Calculated defect formation energy, maximum gap near the Fermi level and maximum shift of a host atom for sulfur interstitials

For 10 sulfur interstitials, the table reports the defect formation energy, maximum gap near the Fermi level and maximum shift of a host atom, computed at the r2SCAN level in VASP.

\begin{tabular}{lrrrrr}
\hline
crystal & crystal structure & defect & defect formation energy (eV) & max. gap near the Fermi level (eV) & max. shift of a host atom (Å) \\
\hline
Sr4Se3S & Pm-3m & S interstitial, cell of 33 atoms & 0.979 & 2.61 & 1.00 \\
Mg8TeSe3S4 & P3m1 & S interstitial, cell of 49 atoms & 0.944 & 2.10 & 1.16 \\
SrS2 & I4/mcm & S interstitial, cell of 25 atoms & 1.655 & 1.70 & 0.83 \\
CdZnS2 & P-4m2 & S interstitial, cell of 33 atoms & 1.565 & 1.62 & 1.12 \\
Zn2Cd2Se3S & Pm & S interstitial, cell of 33 atoms & 1.216 & 1.48 & 1.14 \\
MgIn2S4 & spinel & S interstitial, cell of 29 atoms & 1.671 & 1.24 & 0.88 \\
Sc2SO2 & P6\_3/mmc & S interstitial, cell of 31 atoms & 4.313 & 1.06 & 0.98 \\
Cd4Se3S & P3m1 & S interstitial, cell of 33 atoms & 1.274 & 0.92 & 1.21 \\
Pb5Se2S3 & R-3m & S interstitial, cell of 31 atoms & 1.281 & 0.79 & 1.01 \\
Cd5Te2SeS2 & R3m & S interstitial, cell of 31 atoms & 0.939 & 0.62 & 0.93 \\
\hline
\end{tabular}

The values of the maximum gap near the Fermi level and of the maximum shift of a host atom appear unrelated across these crystals. Of the crystals listed, the S interstitial in Sr4Se3S has the largest maximum gap near the Fermi level (2.61 eV) and the S interstitial in Cd5Te2SeS2 the smallest (0.62 eV). Each defect is neutral. The reference for its energy is the exchange of atoms with the pure elements.